# Values of maximum atomic spin moment, Fermi velocity and degree of spin polarisation near the Fermi level in crystals that contain lanthanum

Here we report calculated maximum atomic spin moment, Fermi velocity and degree of spin polarisation near the Fermi level for 7 crystals that contain lanthanum. All values come from PBE calculations run in SIESTA. The crystal structures had been relaxed with PBEsol before these calculations.

| crystal | max. spin moment of an atom (μB) | mean Fermi velocity (×10⁵ m/s) | degree of spin polarisation (%) |
|---|---|---|---|
| LaMnAl2 | 1.5 | 2.77 | 22.89 |
| LaVZn2 | 1.9 | 2.42 | 0.31 |
| LaMnGa2 | 3.2 | 3.25 | 31.87 |
| LaZn2Fe | 2.4 | 2.52 | 49.56 |
| LaMnZn2 | 3.4 | 3.86 | 14.06 |
| LaMnAu2 | 4.0 | 4.52 | 21.46 |
| LaMg2Mn | 3.6 | 3.46 | 11.84 |

Crystals with a larger maximum atomic spin moment mostly show a higher Fermi velocity too, although not every pair need follow this. One exception is given by LaVZn2 and LaMnAl2: the maximum atomic spin moment is larger for LaVZn2 (1.9 μB) than for LaMnAl2 (1.5 μB), while the Fermi velocity is lower for LaVZn2 (2.42 ×10⁵ m/s) than for LaMnAl2 (2.77 ×10⁵ m/s). The maximum atomic spin moment is largest for LaMnAu2 (4.0 μB) and smallest for LaMnAl2 (1.5 μB).